Table of densities of states near the Fermi level: crystals that contain silicon

Logged here are 7 crystals that contain silicon with their densities of states near the Fermi level, computed at the SCAN+rVV10 level using VASP 6.6.1. Before these calculations, all structures were relaxed with r2SCAN. The mean atomic mass is not a calculated result. It follows directly from the formula.

| crystal | structure | DOS within 0.2 eV of the Fermi level (states/eV per atom) | mean atomic mass (u) |
|---|---|---|---|
| Ni2PtSi4 | R-3m | 0.26 | 60.69 |
| ZrTaMoSi6 | P2 | 0.28 | 59.63 |
| ZrTaNbSi6 | P2 | 0.21 | 59.29 |
| ZrTaVSi6 | P2 | 0.25 | 54.63 |
| ZrTiTaSi6 | P2 | 0.28 | 54.28 |
| Ni3Si | Cu3Au type | 0.54 | 51.04 |
| Ti3MoSi2 | P-3m1 | 0.65 | 49.29 |

For density of states near the Fermi level, the extremes are Ti3MoSi2 at 0.65 states/eV per atom and ZrTaNbSi6 at 0.21 states/eV per atom, the former being the highest and the latter the lowest in the set. There is a general tendency in the table for a higher mean atomic mass to go with a lower density of states near the Fermi level, although it does not hold for every pair. Ni2PtSi4 goes against this: its mean atomic mass is higher than that of ZrTaNbSi6 (60.69 u against 59.29 u), yet its density of states near the Fermi level is higher (0.26 states/eV per atom against 0.21 states/eV per atom). ZrTaMoSi6 and ZrTaVSi6 are a further exception: ZrTaMoSi6 has the higher mean atomic mass (59.63 u against 54.63 u), yet its density of states near the Fermi level is higher, at 0.28 states/eV per atom against 0.25 states/eV per atom. The 4 crystals that contain tantalum have a mean density of states near the Fermi level of 0.26 states/eV per atom, against 0.48 states/eV per atom for the others.

Whether every crystal here can actually be made is not something these calculations tell us. Some are known only on paper.